The maximum atomic spin moment and gap between filled and empty levels of point defects in crystals that contain oxygen from calculation

For 10 point defects in crystals that contain oxygen, the maximum atomic spin moment and gap between filled and empty levels given below were calculated with rVV10 in VASP. The crystal structures had been relaxed beforehand with r2SCAN.

| crystal | crystal structure | defect | max. spin moment of an atom (μB) | gap between filled and empty levels (eV) |
|---|---|---|---|---|
| Sr3P2O8 | R-3m | 12.5% F | 0.3 | 0.91 |
| SiO2 | P4_12_12 | Pd-doped, cell of 24 atoms | 0.7 | 0.26 |
| MgSiO3 | R-3 | Sb-doped, cell of 40 atoms | 0.3 | 0.24 |
| YGaO3 | P6_3cm | Cd-doped, cell of 30 atoms | 0.1 | 0.19 |
| SrTiO3 | I4/mcm | Ba-doped, cell of 40 atoms | 0.2 | 0.05 |
| Ba3Nb2O8 | R-3m | Hf-doped, cell of 26 atoms | 0.2 | 0.00 |
| LiLa2FeO6 | R-3 | Ir-doped, cell of 40 atoms | 2.2 | 0.00 |
| Zr3HfO8 | Amm2 | Nb-doped, cell of 24 atoms | 0.7 | 0.00 |
| GaBO3 | R-3c | Sn-doped, cell of 40 atoms | 0.4 | 0.00 |
| Ga3InCu4O8 | P2/m | Cu vacancy (site 1 of 2), cell of 31 atoms | 0.1 | 0.00 |

Across the table, the gap between filled and empty levels varies without evident dependence on the maximum atomic spin moment.